Using HSE03 in the unnamed plane-wave code, we calculated the minimum direct gaps of 9 crystals of four elements, and the results are listed below. Before these calculations, the crystal structures were relaxed with PBEsol. Mean atomic mass needs no calculation of the crystal. It is fixed by the formula.

```
crystal,structure,mean atomic mass (u),minimum direct gap (eV)
Ba2ZrTiO6,P4/mmm,51.0,3.63
Mg3Zn2HgO6,P3m1,41.7,1.06
K2NbSbO6,Pmm2,38.9,2.92
Cs2YCuBr6,Fm-3m,89.8,4.07
GaIn3As2P2,P-4m2,78.2,0.89
NaCuH2S2,C2,25.4,3.85
InSbAsN,R3m,81.4,0.85
ScAlGaN3,P3m1,30.6,3.56
SrCaTi2O6,P4/mmm,31.9,3.43
```

For minimum direct gap, the extremes are Cs2YCuBr6 (4.07 eV), with the largest value, and InSbAsN (0.85 eV), with the smallest value. For these crystals, mean atomic mass and minimum direct gap do not follow each other in any clear way.